## Minimum optical phonon frequency and effective electron mass for crystals that contain magnesium, as calculated

For 6 crystals that contain magnesium, the table gives the minimum optical phonon frequency and effective electron mass. These are calculated values, obtained with r2SCAN in VASP 6.6.1.

| crystal | min. optical phonon at Γ (cm⁻¹) | electron mass (mₑ) |
|---|---|---|
| MgGa2Se4 (I-42m) | 83 | 0.17 |
| MgSiO3 (R32) | 236 | 0.39 |
| Mg2CdN2 (P-3m1) | 103 | 0.13 |
| KMgP (P4/nmm) | 108 | 0.24 |
| MgHgTe2 (I-42d) | 26 | 0.12 |
| CaMgFeH6 (F-43m) | 163 | 0.98 |

There is a tendency for the minimum optical phonon frequency and the effective electron mass to rise together: crystals with a higher minimum optical phonon frequency usually have a larger effective electron mass. One exception: MgSiO3 has a higher minimum optical phonon frequency than CaMgFeH6 (236 cm⁻¹ against 163 cm⁻¹), while its effective electron mass is smaller (0.39 mₑ against 0.98 mₑ). The effective electron mass is largest for CaMgFeH6, at 0.98 mₑ, and smallest for MgHgTe2, at 0.12 mₑ.